## Calculated Poisson's ratio, Debye temperature, Young's modulus and longitudinal speed of sound of crystals that contain oxygen

Below, 13 crystals that contain oxygen are compared by their Poisson's ratio, Debye temperature, Young's modulus and longitudinal speed of sound. Every entry is a calculated result, obtained with rigid-ion Morse in LAMMPS.

| crystal | structure | Poisson's ratio | elastic Debye temperature (K) | Young's modulus (GPa) | longitudinal speed of sound (km/s) |
|---|---|---|---|---|---|
| SrO | zinc blende | 0.447 | 142.20 | 15.3 | 3.863 |
| MgO | zinc blende | 0.386 | 482.38 | 83.0 | 7.645 |
| MgCoO2 | R3m | 0.379 | 412.78 | 86.8 | 6.386 |
| MgCo7O8 | P3m1 | 0.370 | 382.18 | 91.0 | 5.746 |
| Mg3Zn4O7 | Imm2 | 0.385 | 409.28 | 95.2 | 6.411 |
| Zn5CoO6 | Cm | 0.380 | 381.94 | 104.7 | 5.852 |
| Ba2SnO4 | I4/mmm | 0.292 | 354.61 | 125.8 | 4.998 |
| Sr4GeSnO8 | C2/m | 0.289 | 447.13 | 154.0 | 5.957 |
| BaSr2Zr2SnO9 | Cmmm | 0.260 | 555.81 | 246.1 | 7.151 |
| Al2O3 | C2/m | 0.312 | 799.39 | 246.7 | 9.521 |
| Mg4Zn3O7 | Cm | 0.251 | 711.25 | 264.6 | 7.852 |
| Sc3AlO6 | R3 | 0.297 | 769.10 | 268.1 | 9.540 |
| SiO2 | rutile | 0.291 | 986.26 | 373.0 | 11.093 |

The longitudinal speed of sound ranges from 3.863 km/s for SrO to 11.093 km/s for SiO2. Crystals with a higher Debye temperature tend to have a higher longitudinal speed of sound as well. Sr4GeSnO8 and Mg3Zn4O7 run against this tendency. Sr4GeSnO8 has the higher Debye temperature (447.13 K against 409.28 K), yet its longitudinal speed of sound is lower (5.957 km/s against 6.411 km/s). Among the 3 entries that contain strontium, the mean longitudinal speed of sound is 5.657 km/s. Among the other entries, it is 7.504 km/s.